Calculated density, mean nearest-neighbour distance and formation energy of crystals that contain cobalt

We calculate the density, mean nearest-neighbour distance and formation energy of 9 crystals that contain cobalt with PET-OMat-S in UPET 0.3.1, and the following table reports the results.

```
crystal	density (g/cm³)	mean nearest-neighbour distance (Å)	formation energy (eV/atom)
Co4NiAg2Pt (P4/mmm)	10.9	2.584	0.340
CoNi (CsCl type)	8.9	2.423	0.154
Co10NiPd5 (Pm)	9.9	2.482	0.040
Fe4CoNi (Pm)	8.2	2.444	-0.001
FeCoNi (C2/m)	8.7	2.481	-0.012
MnCoNi2 (Pmmm)	8.4	2.469	-0.019
CoCuS2 (R-3m)	5.6	2.351	-0.167
AlCo2Ge2 (P-3m1)	7.0	2.396	-0.300
Mn3CoNi2P3 (Amm2)	7.1	2.255	-0.598
```

For the formation energy, Co4NiAg2Pt marks the upper end of the table at 0.340 eV/atom, and Mn3CoNi2P3 marks the lower end at -0.598 eV/atom. A higher density tends to go with a higher formation energy in this table. Compare Mn3CoNi2P3 with CoCuS2. The density of Mn3CoNi2P3 is higher (7.1 g/cm³ against 5.6 g/cm³), while its formation energy is lower (-0.598 eV/atom against -0.167 eV/atom).